## Table of computed maximum gap near the Fermi level, distance to the site's neighbours and change in volume per atom for point defects in crystals that contain zinc

Below we give the maximum gap near the Fermi level, distance to the site's neighbours and change in volume per atom for 10 point defects in crystals that contain zinc, as calculated with LDA in GPAW.

```
crystal	crystal structure	defect	max. gap near the Fermi level (eV)	mean distance to neighbours (Å)	change in volume (%)
ZnS	zinc blende	6.25% Ag	1.9	2.41	0.78
Li4Zn4AsP3	P-43m	Ag-doped, cell of 24 atoms	0.8	2.68	0.93
ZnCd3S4	P-43m	In-doped, cell of 32 atoms	1.0	2.50	1.21
ZnIn2S4	spinel	12.5% Mg	1.4	2.53	-1.14
Zn2SeS	P3m1	12.5% P	1.5	2.27	0.00
Zn4CdSe2S3	R3m	P-doped, cell of 30 atoms	1.1	2.27	-1.02
ZnSnP2	I-42d	Au-doped, cell of 32 atoms	0.5	2.39	0.52
ZnCdTe2	P-4m2	25% Ag	0.8	2.67	-1.88
ZnO	zinc blende	12.5% N	0.6	1.89	-0.27
MgZnGe2O6	R3	Al-doped, cell of 40 atoms	3.3	1.90	-0.59
```

Of all entries, In-doped ZnCd3S4 shows the largest change in volume per atom, at 1.21 %, while ZnCdTe2 with 25% Ag shows the smallest change in volume per atom, at -1.88 %. We find no clear trend linking the change in volume per atom to the distance to the site's neighbours across these crystals.